This page gives calculated minimum direct gap and volume per atom for 14 crystals of space group Cm. The calculations were done in VASP at the PBEsol level.

| crystal | minimum direct gap (eV) | volume per atom (Å³) |
|---|---|---|
| Al2GaB3N6 | 4.1 | 8.2 |
| ScAl2GaN4 | 3.2 | 11.6 |
| HfSnO4 | 2.9 | 14.3 |
| InBiO3 | 2.8 | 15.9 |
| Ta2NbSbO10 | 2.2 | 13.8 |
| Y3ScGa2N6 | 1.7 | 14.7 |
| Al6GaAs6P | 1.5 | 22.5 |
| Al3Ga3InP7 | 1.5 | 20.9 |
| AlGa7As5P3 | 0.9 | 21.7 |
| HfCu2HgSeS3 | 0.7 | 21.3 |
| ZrTiPb2Se6 | 0.4 | 27.5 |
| In5AsP4 | 0.3 | 25.9 |
| Cd4HgTe5 | 0.3 | 34.3 |
| Cd3HgTe4 | 0.2 | 34.3 |

Crystals that contain mercury (3 of them) have a mean volume per atom of 30.0 Å³, compared with 17.9 Å³ for the others. There is a rough trend that the minimum direct gap is smaller where the volume per atom is larger. The trend breaks for Al6GaAs6P and HfCu2HgSeS3. Al6GaAs6P has a volume per atom of 22.5 Å³ and HfCu2HgSeS3 one of 21.3 Å³, yet the minimum direct gap is 1.5 eV for Al6GaAs6P and 0.7 eV for HfCu2HgSeS3, so larger for Al6GaAs6P.

Keep in mind that these calculations say nothing about whether every crystal here can be made. Some are known only on paper.